For 8 crystals of space group Imm2 that contain oxygen, the lattice parameter b and lattice parameter a were calculated with LDA using the unnamed plane-wave code, and the results are given below. The mean atomic mass in the table is not a calculated result but follows directly from the formula.

```
crystal    b (Å)  mean atomic mass (u)  a (Å)
TiNbV2O8   6.492                  30.9   6.45
ZrTiV2O8   6.507                  30.7   6.42
HfTiV2O8   6.495                  38.0   6.42
BaRu2PbO6  7.758                  64.3   5.55
BaCaRu2O6  7.655                  47.6   5.51
BaSrRu2O6  7.783                  52.3   5.51
TiV2RuO8   6.484                  31.6   6.43
ZrSiGe2O8  6.353                  32.7   6.18
```

On average, the lattice parameter a is 5.52 Å for the 3 crystals that contain barium and 6.38 Å for the rest. As a tendency, the mean atomic mass decreases as the lattice parameter a increases, so crystals with a larger lattice parameter a mostly show a lower mean atomic mass. BaRu2PbO6 goes against this tendency: its lattice parameter a is larger than that of BaCaRu2O6 (5.55 Å against 5.51 Å), yet its mean atomic mass is higher (64.3 u against 47.6 u).

Not all of these crystals are known to be makeable, since some exist only on paper, and calculations of this kind do not settle the question.